**Films with (11-20) faces compared by surface energy and minimum direct gap**

Values of surface energy and minimum direct gap were computed with r2SCAN in VASP for 10 films with (11-20) faces. They are listed below.

```
crystal,crystal structure,film,surface energy (J/m²),minimum direct gap (eV)
MgSe(11-20),wurtzite,6.3 Å,0.54,3.39
MgZnSe2(11-20),P3m1,8.3 Å,0.42,2.98
Zn3SeS2(11-20),P3m1,7.7 Å,0.47,2.80
MgZn4Te5(11-20),R3m,6.5 Å,0.34,2.35
Zn3Te2Se(11-20),P3m1,8.5 Å,0.30,2.22
MgHg2S3(11-20),P3m1,4.1 Å,0.30,2.17
Mg2PCl(11-20),P-6m2,13.4 Å,0.34,2.02
LiBC(11-20),P6_3/mmc,6.9 Å,2.91,1.39
In4CdSb4S(11-20),R3m,9.1 Å,0.38,1.20
Al3GaBiAs3(11-20),R3m,6.2 Å,0.67,0.29
```

No clear relation between the surface energy and the minimum direct gap can be seen in this table.